The following table holds calculated values of the density and mean nearest-neighbour distance for 7 crystals of three elements. The calculations were done with r2SCAN in VASP.

```
crystal   structure  density (g/cm³)  mean nearest-neighbour distance (Å)
MgSnAs2         R3m             4.39                                2.582
Ta2AsP        P-6m2            11.71                                2.554
LuMn4Al8     I4/mmm             5.51                                2.553
Co4Si3Ge       P2_1             6.95                                2.274
Al3As2N        Imm2             3.81                                2.097
Fe3SnC        Pm-3m             9.04                                2.056
Mn3RhN        Pm-3m             9.04                                2.017
```

The density is highest for Ta2AsP (11.71 g/cm³) and lowest for Al3As2N (3.81 g/cm³). When the crystals are compared by density and by mean nearest-neighbour distance, no clear connection between the two is found.